Results for crystals that contain arsenic: mean nearest-neighbour distance and formation energy

Using Quantum ESPRESSO 7.5 with PBE, we obtained the mean nearest-neighbour distance and formation energy of 10 crystals that contain arsenic, listed in the table below.

<table>
<tr><th>crystal</th><th>structure</th><th>mean nearest-neighbour distance (Å)</th><th>formation energy (eV/atom)</th></tr>
<tr><td>AlIn3As4</td><td>R3m</td><td>2.60</td><td>-0.282</td></tr>
<tr><td>Ca3HfAs2C</td><td>P-6m2</td><td>2.63</td><td>-0.497</td></tr>
<tr><td>AsTe</td><td>P6_3/mmc</td><td>2.89</td><td>0.265</td></tr>
<tr><td>Ag3AsSe3</td><td>R3c</td><td>2.51</td><td>-0.093</td></tr>
<tr><td>HfTi3As3C</td><td>R3m</td><td>2.47</td><td>-0.749</td></tr>
<tr><td>In5Sb2As3</td><td>Imm2</td><td>2.71</td><td>-0.180</td></tr>
<tr><td>In3As2P</td><td>P3m1</td><td>2.63</td><td>-0.235</td></tr>
<tr><td>B3BiSbAs</td><td>P3m1</td><td>2.19</td><td>0.478</td></tr>
<tr><td>Al4SbAs2N</td><td>Pm</td><td>2.22</td><td>-0.373</td></tr>
<tr><td>TaNbAsP</td><td>Imm2</td><td>2.56</td><td>-0.799</td></tr>
</table>

Knowing the formation energy of a crystal here says little about its mean nearest-neighbour distance. No crystal in the table exceeds the formation energy of B3BiSbAs, and none falls below that of TaNbAsP.